For 13 crystals of three elements, the Fermi velocity and density of states near the Fermi level were computed at the WC level with FLEUR MaX-R8.1. The table gives the results. Structures used here come from earlier relaxations with PBEsol. The mean atomic mass is not a result of the calculations. It follows directly from the formula.

```
crystal     structure  mean atomic mass (u)  mean Fermi velocity (×10⁵ m/s)  DOS within 0.2 eV of the Fermi level (states/eV per atom)
CrAlFe2       Heusler                    48                             1.2                                                      1.918
NbRuN            P3m1                    69                             4.3                                                      0.681
VMn2Sn        Heusler                    70                             2.3                                                      0.631
TiGaRu2        P4/mmm                    80                             4.0                                                      0.602
ZrWC             P3m1                    96                             2.1                                                      0.562
CdSnAs2          R-3m                    95                             7.9                                                      0.544
WMoN2           P-6m2                    77                             6.4                                                      0.515
TaMoC2          P-6m2                    75                             3.7                                                      0.506
RuWN              R3m                   100                             3.5                                                      0.481
LiPd2Ge       Heusler                    73                             7.1                                                      0.446
Al2CuAg       Heusler                    56                             9.0                                                      0.385
NiSiGe   half-Heusler                    53                             7.5                                                      0.332
MgInAg2       Heusler                    89                            14.1                                                      0.205
```

No crystal in the table exceeds the Fermi velocity of MgInAg2, and none falls below that of CrAlFe2. In most pairs of crystals, the one with the higher density of states near the Fermi level has the lower Fermi velocity. An exception appears between NbRuN (density of states near the Fermi level 0.681 states/eV per atom, Fermi velocity 4.3 ×10⁵ m/s) and ZrWC (density of states near the Fermi level 0.562 states/eV per atom, Fermi velocity 2.1 ×10⁵ m/s). The density of states near the Fermi level is higher for NbRuN, but its Fermi velocity is higher.